Results for crystals of space group P3: formation energy and lattice parameter a

MACE calculations at the MACE-MPA-0+D3(BJ) level provide the formation energy and lattice parameter a listed here for 15 crystals of space group P3. No calculation is involved in the mean atomic mass, which is taken from the formula.

| crystal | mean atomic mass (u) | formation energy (eV/atom) | a (Å) |
|---|---|---|---|
| BiSbI3Cl3 | 102 | -0.9371 | 7.354 |
| SbAsI3Cl3 | 85 | -0.7814 | 7.301 |
| GaSbI3Cl3 | 85 | -0.9349 | 7.059 |
| Al4TeSe2S | 53 | -0.6173 | 6.526 |
| GeSn3O8 | 46 | -1.5227 | 5.566 |
| SiGeSn2O8 | 39 | -1.9034 | 5.340 |
| Na4TeSeO6 | 33 | -1.6454 | 5.646 |
| Ba2SrSi6N2O12 | 33 | -2.9052 | 7.500 |
| Si2GeSnO8 | 31 | -2.2847 | 5.234 |
| BaNa2MgPNO8 | 27 | -2.1064 | 5.209 |
| Si2SnCO8 | 26 | -2.1176 | 4.913 |
| Na3S2O | 25 | -1.1362 | 7.151 |
| Si3GeO8 | 24 | -2.6705 | 5.059 |
| Si2GeCO8 | 22 | -2.1377 | 4.794 |
| TiSi2CO8 | 20 | -2.4963 | 4.926 |

The table shows a tendency for a higher mean atomic mass to go along with a larger lattice parameter a. Against the tendency, SiGeSn2O8 has a higher mean atomic mass than Na3S2O (39 u against 25 u) and still a lattice parameter a that is smaller, 5.340 Å against 7.151 Å. Of the crystals in the table, 3 contain chlorine. Their mean lattice parameter a is 7.238 Å, while the remaining ones average 5.655 Å. With 7.500 Å, Ba2SrSi6N2O12 has the largest lattice parameter a listed, while Si2GeCO8 has the smallest at 4.794 Å.